Table of Young's modulus and maximum zone-centre phonon frequency without LO shift for crystals that contain nickel

For 8 crystals that contain nickel, I calculated the Young's modulus and maximum zone-centre phonon frequency without LO shift with SevenNet-0 in SevenNet, and the results are in the table below. The average atomic mass column needs no calculation beyond the formula itself.

```
crystal      structure  Young's modulus (GPa)  mean atomic mass (u)  max. phonon at Γ, no LO shift (cm⁻¹)
Co2NiPt3          C2/m                  193.0                 127.0                                 205.0
Ni3Cu       Cu3Au type                  169.5                  59.9                                 261.6
MnFeNiPt          P2/m                  176.9                  91.1                                 265.3
Fe2CoNi5          Pmmm                  141.7                  58.0                                 281.5
Co3Ni3Ir           R3m                  199.5                  77.9                                 300.6
NiPt2IrSi4          Pm                   99.1                  94.2                                 341.7
Ni3RuSi2         P-3m1                   71.4                  55.6                                 366.7
Fe3NiB4         Pmn2_1                  220.1                  33.7                                 748.3
```

Fe3NiB4 has the highest Young's modulus in the table, at 220.1 GPa, and Ni3RuSi2 the lowest, at 71.4 GPa. The Young's modulus and the maximum zone-centre phonon frequency without LO shift don't seem to be related in any clear way here.